### Table of formation energy and effective hole mass for crystals of space group Fmmm

The values below are formation energy and effective hole mass of 11 crystals of space group Fmmm, computed with PBE as implemented in VASP 6.6.1. Values of mean atomic mass follow from each formula and are not outputs of the calculations.

| crystal | formation energy (eV/atom) | hole mass (mₑ) | mean atomic mass (u) |
|---|---|---|---|
| Pb4Te2SeS | −0.4597 | 0.1 | 149.4 |
| CsGeI2Br | −0.9788 | 0.3 | 107.8 |
| YScIn2N4 | −0.7191 | 0.5 | 52.4 |
| GaTlTeSe | −0.4571 | 0.5 | 120.2 |
| CsInTeSe | −0.8157 | 0.6 | 113.6 |
| CsAlTeSe | −0.9456 | 0.6 | 91.6 |
| K5Sr2P3 | −0.4960 | 0.6 | 46.4 |
| Ba2Hf2S3O3 | −2.5174 | 0.7 | 77.6 |
| TiSiO4 | −2.9025 | 1.5 | 23.3 |
| HfSiGe2Sn4O16 | −1.9072 | 1.9 | 45.1 |
| CsSnPbCl5 | −1.3714 | 2.0 | 79.5 |

Of all entries, CsSnPbCl5 has the largest effective hole mass, 2.0 mₑ, and Pb4Te2SeS the smallest, 0.1 mₑ. Most crystals with a higher formation energy show a smaller effective hole mass, although the pattern is not strict. K5Sr2P3 has a higher formation energy than CsGeI2Br (−0.4960 eV/atom against −0.9788 eV/atom), yet its effective hole mass is larger: 0.6 mₑ against 0.3 mₑ. The 3 crystals that contain oxygen have a mean effective hole mass of 1.4 mₑ, the others a mean of 0.7 mₑ.